### A table of molybdenum vacancies in crystals that contain sulfur with their outward shift of the neighbours and maximum shift of a host atom

The following table holds 17 molybdenum vacancies in crystals that contain sulfur. For each of them the outward shift of the neighbours and maximum shift of a host atom were calculated with rev-vdW-DF2, and the program used was VASP.

\begin{tabular}{lrrrr}
\hline
crystal & crystal structure & defect & mean outward shift of neighbours (Å) & max. shift of a host atom (Å) \\
\hline
TiMo3Se4S4 & Pmm2 & Mo vacancy (site 1 of 3), cell of 23 atoms & 0.070 & 1.1 \\
TiMoS4 & R3m & Mo vacancy, cell of 23 atoms & 0.083 & 0.6 \\
WMo3Te4S4 & Pm & Mo vacancy (site 2 of 3), cell of 23 atoms & -0.024 & 0.5 \\
Mo2TeS3 & Pmn2\_1 & Mo vacancy (next to 3 S and 3 Te), cell of 23 atoms & -0.091 & 0.4 \\
Mo4Te7S & P3m1 & Mo vacancy (site 4 of 4), cell of 35 atoms & 0.063 & 0.2 \\
Mo2Te3S & P3m1 & Mo vacancy (next to 3 S and 3 Te), cell of 23 atoms & -0.025 & 0.2 \\
WMoTe2S2 & P3m1 & Mo vacancy, cell of 23 atoms & -0.048 & 0.2 \\
VReMo2S8 & Pmm2 & Mo vacancy (site 2 of 2), cell of 23 atoms & 0.016 & 0.1 \\
MoSnS4 & P-6m2 & Mo vacancy, cell of 23 atoms & 0.109 & 0.1 \\
WMoTe3S & P3m1 & Mo vacancy, cell of 23 atoms & -0.093 & 0.1 \\
Mo4SeS7 & P3m1 & Mo vacancy (site 4 of 4), cell of 35 atoms & 0.054 & 0.1 \\
W2Mo2SeS7 & P3m1 & Mo vacancy (site 1 of 2), cell of 35 atoms & 0.045 & 0.1 \\
WMo2Se2S4 & P3m1 & Mo vacancy (next to 6 S), cell of 35 atoms & 0.009 & 0.1 \\
MoSeS & P-6m2 & Mo vacancy (next to 6 S), cell of 23 atoms & 0.025 & 0.1 \\
VMoS4 & P-6m2 & Mo vacancy, cell of 23 atoms & 0.006 & 0.0 \\
Mo4Se7S & P3m1 & Mo vacancy (site 2 of 4), cell of 35 atoms & -0.026 & 0.0 \\
W2Mo2Se7S & P3m1 & Mo vacancy (next to 6 Se), cell of 35 atoms & -0.024 & 0.0 \\
\hline
\end{tabular}

For these crystals, the outward shift of the neighbours does not rise or fall in any regular way with the maximum shift of a host atom. The outward shift of the neighbours ranges from -0.093 Å for the Mo vacancy in WMoTe3S up to 0.109 Å for the Mo vacancy in MoSnS4.